Films that contain hafnium: calculated minimum direct gap and ionisation energy

For this exercise we take 7 films that contain hafnium and tabulate their minimum direct gap and ionisation energy, values that were calculated with WC using SIESTA. Before these calculations, the structures were relaxed with PBE, a different method.

| crystal | crystal structure | film | minimum direct gap (eV) | ionisation energy (eV) |
|---|---|---|---|---|
| ZrHfO4(100) | P2_1 | 10.2 Å | 3.4 | 7.106 |
| HfSiC2(11-20) | R3m | 6.6 Å | 0.8 | 3.558 |
| HfReTe2S2(110) | Imm2 | 5.3 Å | 0.5 | 5.042 |
| HfTiNi2Sn2(110) | Pmn2_1 | 3.8 Å | 0.2 | 4.151 |
| HfSnS4(110) | I4_1/a | 8.8 Å | 1.0 | 5.886 |
| HfTiO4(010) | P2_1/m | 3.6 Å | 3.9 | 7.794 |
| HfO2(100) | P4_2/nmc | 5.4 Å | 2.6 | 4.636 |

- The ionisation energy is highest for HfTiO4(010), at 7.794 eV, and lowest for HfSiC2(11-20), at 3.558 eV.
- As a rule, though not without exceptions, a larger minimum direct gap goes together with a higher ionisation energy in this table.
- HfSiC2(11-20) and HfReTe2S2(110) go against this tendency. HfSiC2(11-20) has the larger minimum direct gap (0.8 eV against 0.5 eV), yet its ionisation energy is lower: 3.558 eV against 5.042 eV.
- The 3 crystals that contain oxygen have a mean ionisation energy of 6.512 eV, while the others average 4.659 eV.